Here 6 crystals that contain magnesium appear with their net spin moment per atom and band gap, each computed with HSE06 using VASP. Before these calculations, PBEsol relaxes the crystal structures.

```
crystal,structure,net moment per atom (μB),band gap (eV)
MgMn3Te4,P-43m,1.9,1.825
MgCo2O3,P3m1,1.0,2.219
MgMnF4,Cmmm,0.8,5.048
MgMnCd2S4,Pm,0.6,2.526
MgNiO2,R-3m,0.5,4.823
MgNiF4,Cmmm,0.3,6.188
```

The band gap and the net spin moment per atom largely move in opposite directions. Compare MgMnF4 with MgMnCd2S4: MgMnF4 has the larger band gap (5.048 eV versus 2.526 eV) but the larger net spin moment per atom (0.8 μB versus 0.6 μB). Of all entries, MgMn3Te4 reaches the largest net spin moment per atom (1.9 μB), while MgNiF4 stays at the smallest (0.3 μB).